## Table of maximum atomic spin moments for crystals of four elements

The maximum atomic spin moments in this table belong to 19 crystals of four elements and result from calculations with r2SCAN in VASP. All calculations use geometries relaxed beforehand with PBE+U. Note the difference in origin: the calculations give the other values, while the formula gives the mean atomic mass.

```
crystal       structure  mean atomic mass (u)  max. spin moment of an atom (μB)
Na3Li4VO6            R3                  17.4                              0.00
Sr2Ni2CuO5         Cmmm                  43.6                              0.39
Ba3NiOs2O9     P6_3/mmc                  66.3                              1.73
KHfNiF7            Cmcm                  40.9                              1.79
Mn2SnPb2O8           C2                  59.3                              1.80
Li6Ti2CrF18       P-3m1                  19.7                              1.96
Cr4Sn2O9F2         C2/m                  36.9                              2.58
Ca2CrRuO6        P4/mmm                  32.9                              2.59
NaMn3O6F            R-3                  27.5                              2.97
KFeBO3       P2_12_12_1                  25.6                              3.61
SrV2MnO7           P2_1                  32.4                              3.66
MnGa7Bi4O18          P2                  55.6                              3.73
CaMnAgF6           C2/c                  35.2                              3.76
NaVFeF6            P321                  27.1                              3.77
ScAl2Fe2O7         C2/c                  26.9                              3.87
RbK2FeO3           C2/m                  38.2                              3.88
NbFePb2O6         Fm-3m                  65.9                              4.13
Mn2Co2Sb2O9       P-3c1                  41.0                              4.49
CsRb2MnF5        P4/mbm                  50.4                              4.52
```

If you sort by mean atomic mass, the maximum atomic spin moments come out with no clear pattern. Compare KHfNiF7 with Mn2Co2Sb2O9. Their mean atomic masses almost match, at 40.9 u and 41.0 u, while their maximum atomic spin moments differ clearly, at 1.79 μB and 4.49 μB.